# Table of maximum zone-centre phonon frequency without LO shift, minimum optical phonon frequency and density for crystals that contain hafnium

Listed here are 12 crystals that contain hafnium with their maximum zone-centre phonon frequency without LO shift, minimum optical phonon frequency and density. These are calculated values, obtained with PET-OMat-S in UPET 0.3.1, not measurements.

| crystal | structure | max. phonon at Γ, no LO shift (cm⁻¹) | min. optical phonon at Γ (cm⁻¹) | density (g/cm³) |
|---|---|---|---|---|
| HfTiPb2S6 | Amm2 | 389.5 | -29.25 | 5.60 |
| Ca3Hf3Al2C2 | P-4m2 | 580.9 | -79.30 | 5.92 |
| Hf2Ti5IrSi8 | Pm | 439.1 | 62.92 | 6.86 |
| Ca2HfPtO6 | C2/m | 699.8 | 69.53 | 7.44 |
| HfCo6Si3Ge3 | P-6m2 | 443.2 | -83.49 | 8.49 |
| ZrHf2Cr2N5 | I4/mmm | 611.6 | -70.22 | 9.47 |
| ZrHfCu2 | Pmma | 224.8 | 55.67 | 9.55 |
| HfVNi4 | Pmmn | 280.9 | 76.58 | 9.99 |
| HfO2 | P4_2/nmc | 658.5 | 54.28 | 10.36 |
| HfSe | WC type | 210.8 | 209.02 | 10.99 |
| HfTa2SiC2 | P3m1 | 628.9 | 79.32 | 12.03 |
| Hf5NbN6 | P2/m | 528.2 | 91.79 | 12.80 |

Of the crystals listed, Hf5NbN6 has the highest density, at 12.80 g/cm³, and HfTiPb2S6 has the lowest density, at 5.60 g/cm³. Broadly, the density follows the minimum optical phonon frequency: a higher minimum optical phonon frequency mostly goes with a higher density. One exception is HfTiPb2S6. Its minimum optical phonon frequency is higher than that of HfCo6Si3Ge3 (-29.25 cm⁻¹ against -83.49 cm⁻¹), yet its density is lower (5.60 g/cm³ against 8.49 g/cm³). Where the table below lists a negative phonon frequency, read it as an imaginary frequency. The structure in that row is therefore not stable in this form. Calculations of this kind do not show whether all of these crystals can be made. Some of them exist only on paper.